## Net spin moment per atom and formation energy of crystals of space group R3

In this section we compare 19 crystals of space group R3. With PBE in SIESTA, we calculate their net spin moment per atom and formation energy, which the table lists. We do not calculate the mean atomic mass. We take it from the formula of each crystal.

```
crystal         net moment per atom (μB)  formation energy (eV/atom)  mean atomic mass (u)
TiFe2BiO6                          0.016                       -1.74                    46
TiTaMn2O6                          0.097                       -2.37                    43
TiVMn2O6                           0.100                       -2.32                    30
Co3NiO6                            0.100                       -0.99                    33
Co3RuSi3Ge                         0.122                       -0.44                    54
LaRu2BiO6                          0.194                       -1.53                    65
VAl3O6                             0.200                       -2.79                    23
TiMn2MoO6                          0.200                       -2.10                    35
CoNi3O6                            0.292                       -0.87                    33
Sr3CaSc2Ru2O12                     0.298                       -2.60                    39
SrCa3Sc2Ru2O12                     0.300                       -2.58                    35
Fe8Si6GeSn                         0.514                       -0.23                    50
Na2V3MnO8                          0.571                       -2.17                    27
MnSnS3                             0.604                       -0.48                    54
MnSnTe3                            0.644                       -0.14                   111
Mn2BiAsO6                          0.800                       -1.48                    49
ScMn2BiO6                          0.800                       -2.14                    46
ScFe2BiO6                          1.000                       -1.79                    46
Fe4Co3                             2.181                        0.05                    57
```

The formation energy ranges from -2.79 eV/atom for VAl3O6 up to 0.05 eV/atom for Fe4Co3. The mean atomic mass and the formation energy mostly rise together: a higher mean atomic mass usually comes with a higher formation energy.

The trend breaks for ScMn2BiO6 and CoNi3O6. Although the mean atomic mass of ScMn2BiO6 is higher (46 u, compared with 33 u for CoNi3O6), the formation energy of ScMn2BiO6 is lower (-2.14 eV/atom, compared with -0.87 eV/atom). TiTaMn2O6 and Co3NiO6 also break the trend. The mean atomic mass of TiTaMn2O6 is higher (43 u versus 33 u), yet TiTaMn2O6 has a lower formation energy, -2.37 eV/atom against -0.99 eV/atom.

Some of these crystals exist only on paper, and calculations like these do not reveal whether all of them can be made.